Calculated density of states near the Fermi level, work function, surface energy and mean nearest-neighbour distance of films that contain hafnium

This table gives 7 films that contain hafnium and their density of states near the Fermi level, work function, surface energy and mean nearest-neighbour distance. All values come from PBEsol calculations run in the unnamed plane-wave code.

| crystal | crystal structure | film | DOS within 0.2 eV of the Fermi level (states/eV per atom) | work function (eV) | surface energy (J/m²) | mean nearest-neighbour distance (Å) |
|---|---|---|---|---|---|---|
| HfTiCN(11-20) | R-3m | 7.8 Å | 0.321 | 3.4 | 3.352 | 2.09 |
| ZrHf2TiN4(010) | C2/m | 7.9 Å | 0.561 | 3.3 | 2.970 | 2.10 |
| HfTiN(010) | Cmmm | 15.0 Å | 0.752 | 3.6 | 2.851 | 2.12 |
| HfMnGe(10-10) | P-62m | 11.3 Å | 0.867 | 3.8 | 2.437 | 2.54 |
| HfN(10-10) | NiAs type | 10.8 Å | 0.381 | 3.8 | 2.411 | 2.21 |
| Hf3Ge2(100) | P4/mbm | 14.2 Å | 0.809 | 3.9 | 2.389 | 2.68 |
| Hf4TiN5(110) | I4/mmm | 8.9 Å | 0.442 | 2.2 | 1.681 | 2.13 |

The lowest surface energy is found for Hf4TiN5(110), with 1.681 J/m². The highest is found for HfTiCN(11-20), with 3.352 J/m². The table shows a tendency. The larger the mean nearest-neighbour distance, the lower the surface energy, in most cases.

Compare HfMnGe(10-10) and Hf4TiN5(110). The mean nearest-neighbour distance is 2.54 Å for HfMnGe(10-10) and 2.13 Å for Hf4TiN5(110). The surface energy is 2.437 J/m² for HfMnGe(10-10) and 1.681 J/m² for Hf4TiN5(110). So HfMnGe(10-10) has the larger mean nearest-neighbour distance but the higher surface energy. The mean nearest-neighbour distance of HfTiN(010) and Hf4TiN5(110) is nearly the same (2.12 Å and 2.13 Å). Their surface energy values, 2.851 J/m² and 1.681 J/m², are clearly apart.